## Change in volume per atom, density of states near the Fermi level and distance to the site's neighbours calculated for point defects in crystals that contain tungsten

The table contains 7 point defects in crystals that contain tungsten together with their change in volume per atom, density of states near the Fermi level and distance to the site's neighbours, which were calculated with r2SCAN in the unnamed code.

<table>
<tr><th>crystal</th><th>crystal structure</th><th>defect</th><th>change in volume (%)</th><th>DOS within 0.4 eV of the Fermi level (states/eV per atom)</th><th>mean distance to neighbours (Å)</th></tr>
<tr><td>TaWO4</td><td>Cmmm</td><td>3.12% Br</td><td>2.67</td><td>0.406</td><td>2.369</td></tr>
<tr><td>TaW2Mo2N5</td><td>P-6m2</td><td>20% C</td><td>0.32</td><td>0.419</td><td>2.184</td></tr>
<tr><td>VWN2</td><td>Imm2</td><td>Ni-doped, cell of 32 atoms</td><td>0.19</td><td>0.395</td><td>2.227</td></tr>
<tr><td>WN</td><td>WC type</td><td>Se-doped, cell of 36 atoms</td><td>4.00</td><td>0.478</td><td>2.424</td></tr>
<tr><td>W</td><td>bcc</td><td>12.5% Nb</td><td>1.39</td><td>0.388</td><td>2.757</td></tr>
<tr><td>HfNbW2C3</td><td>R3m</td><td>Ti-doped, cell of 28 atoms</td><td>-0.35</td><td>0.258</td><td>2.153</td></tr>
<tr><td>WMo4</td><td>C2/m</td><td>6.25% Ta</td><td>0.55</td><td>0.500</td><td>2.754</td></tr>
</table>

When the crystals were compared, those with a larger change in volume per atom mostly also had a larger distance to the site's neighbours. An exception to this was TaWO4 with 3.12% Br: its change in volume per atom (2.67 %) was larger than that of WMo4 with 6.25% Ta (0.55 %), but its distance to the site's neighbours (2.369 Å) was smaller than that of WMo4 with 6.25% Ta (2.754 Å). At the top end, the distance to the site's neighbours of W with 12.5% Nb was 2.757 Å. At the bottom end was Ti-doped HfNbW2C3, with a distance to the site's neighbours of 2.153 Å. Averaged over the 3 crystals that contain nitrogen, the distance to the site's neighbours was 2.278 Å. For the other crystals it was 2.508 Å.